Calculated formation energy, maximum zone-centre phonon frequency without LO shift and density for crystals that contain niobium

What follows is a table of formation energy, maximum zone-centre phonon frequency without LO shift and density for 14 crystals that contain niobium, computed with MACE-MPA-0 in MACE.

| crystal | formation energy (eV/atom) | max. phonon at Γ, no LO shift (cm⁻¹) | density (g/cm³) |
|---|---|---|---|
| TaNb2WC4 (P4/mmm) | -0.38 | 516 | 11.174 |
| Ta3NbO8 (C2/m) | -2.72 | 621 | 8.764 |
| Nb6CoCu (Pm-3) | 0.01 | 251 | 8.544 |
| NbMnGe4 (C2/m) | -0.10 | 212 | 7.636 |
| HfNb3O8 (R-3m) | -2.74 | 541 | 7.525 |
| ZrTiNbN3 (P3m1) | -1.48 | 498 | 6.949 |
| BaSrHfNbO6 (Pmmm) | -3.19 | 669 | 6.884 |
| Ti2Nb2VN5 (R3m) | -1.30 | 559 | 6.754 |
| Hf2TiNbSi8 (Pmm2) | -0.54 | 440 | 6.509 |
| Nb2MnSi6 (C222) | -0.42 | 437 | 5.469 |
| ZrHf2NbS8 (P-4m2) | -1.13 | 321 | 5.466 |
| Ba3SrTaNbSe9 (P3m1) | -1.32 | 252 | 5.152 |
| TiNbO4 (Cmmm) | -2.89 | 578 | 4.917 |
| ZrNbSi8Ge2 (Amm2) | 0.02 | 335 | 4.509 |

The highest density in the table belongs to TaNb2WC4 at 11.174 g/cm³, and the lowest to ZrNbSi8Ge2 at 4.509 g/cm³. There's no obvious connection between maximum zone-centre phonon frequency without LO shift and density in these numbers.